Crystals that contain lithium: volume per atom, density and formation energy

Below are the volume per atom, density and formation energy of 9 crystals that contain lithium. The calculations used PET-OMat-S as implemented in UPET. The column for mean atomic mass comes from the formula, not from the calculations.

| crystal | structure | volume per atom (Å³) | density (g/cm³) | mean atomic mass (u) | formation energy (eV/atom) |
|---|---|---|---|---|---|
| LiC | P6_3/mmc | 11.42 | 1.38 | 9.5 | 2.00 |
| Li2CuP | Cmcm | 14.72 | 3.06 | 27.1 | -0.54 |
| Rb2Li2SeS | Pmm2 | 25.70 | 3.19 | 49.3 | -1.19 |
| Li2VSe2 | I222 | 20.73 | 3.57 | 44.6 | -0.85 |
| Cs2LiSbI6 | Amm2 | 46.91 | 4.09 | 115.6 | -1.10 |
| Li2GePbS4 | C2/m | 20.86 | 4.20 | 52.7 | -0.65 |
| Li2MnSn | Heusler | 16.73 | 4.65 | 46.9 | -0.08 |
| LiAl3Ni12 | P4/mmm | 11.12 | 7.39 | 49.5 | -0.31 |
| LiPd3 | Cu3Au type | 14.56 | 9.30 | 81.5 | -0.28 |

Cs2LiSbI6 has the largest volume per atom in the table, 46.91 Å³, and LiAl3Ni12 has the smallest volume per atom, 11.12 Å³. Compared pair by pair, the crystal whose volume per atom is larger usually has the lower formation energy. The tendency does not hold for Li2MnSn and LiAl3Ni12. Although Li2MnSn has a larger volume per atom (16.73 Å³ against 11.12 Å³), its formation energy of -0.08 eV/atom is higher than the -0.31 eV/atom of LiAl3Ni12.